## Comparison of crystals of space group P4/mmm that contain oxygen by transverse speed of sound and elastic constant C13

For 10 crystals of space group P4/mmm that contain oxygen, the transverse speed of sound and elastic constant C13 given below were calculated with PBEsol in VASP 6.6.1.

| crystal | transverse speed of sound (km/s) | C13 (GPa) |
|---|---|---|
| BaTaPO2 | 3.30 | 44 |
| HfTiCO | 4.01 | 85 |
| SrNiO2 | 3.52 | 63 |
| Ca6SiGeO2 | 4.21 | 28 |
| ZnCdSn2O4 | 2.23 | 96 |
| Sr2HfTiO6 | 4.13 | 88 |
| SrCaNb2O6 | 3.82 | 91 |
| SrCaSn2O6 | 3.90 | 82 |
| BaSr2Hf3O9 | 3.66 | 79 |
| RbHf2GaO6 | 3.42 | 46 |

The transverse speed of sound ranges from 2.23 km/s for ZnCdSn2O4 to 4.21 km/s for Ca6SiGeO2. Between the transverse speed of sound and the elastic constant C13 of these crystals there is no clear connection. The 3 crystals that contain calcium have a mean transverse speed of sound of 3.98 km/s, the others one of 3.47 km/s.